### Calculated change in volume per atom, distance to the site's neighbours and substitution energy of point defects in crystals that contain zinc

The table below lists the change in volume per atom, distance to the site's neighbours and substitution energy of 10 point defects in crystals that contain zinc, all calculated at the PET-MAD-S 1.6 level with UPET.

| crystal | crystal structure | defect | change in volume (%) | mean distance to neighbours (Å) | substitution energy (eV) |
|---|---|---|---|---|---|
| MgZn2 | P6_3/mmc | Sc-doped, cell of 36 atoms | 0.4 | 3.0308 | -1.00 |
| MgZn2O3 | I-4m2 | Y-doped, −2.4% biaxial strain in the (001) plane, cell of 30 atoms | 1.7 | 2.1264 | -0.98 |
| Mg5Zn | P2/m | Li-doped, cell of 24 atoms | 0.8 | 3.0651 | -0.11 |
| Zn2PBr | P3m1 | As-doped, cell of 36 atoms | 0.8 | 2.3641 | 0.15 |
| Ti2ZnPd | P4mm | Cu-doped, cell of 32 atoms | -0.4 | 2.8642 | 0.20 |
| ZnSnAs2 | I-42d | Pb-doped, cell of 32 atoms | 0.6 | 2.7084 | 0.57 |
| La2Zn17 | R-3m | Ca-doped, cell of 38 atoms | -0.7 | 3.2893 | 0.74 |
| ZnCu2SiTe4 | I-42m | Bi-doped, cell of 32 atoms | 0.5 | 2.6344 | 1.27 |
| ZnCdTe2 | R3m | Sb-doped, cell of 28 atoms | -0.1 | 2.6755 | 1.45 |
| Cu2ZnSnS4 | I-42m | Hg-doped, cell of 32 atoms | 1.8 | 2.5432 | 1.64 |

The substitution energy does not appear to follow the distance to the site's neighbours in any consistent way here. For the other crystals the mean substitution energy is 0.86 eV, while for the 3 that contain magnesium it is -0.70 eV.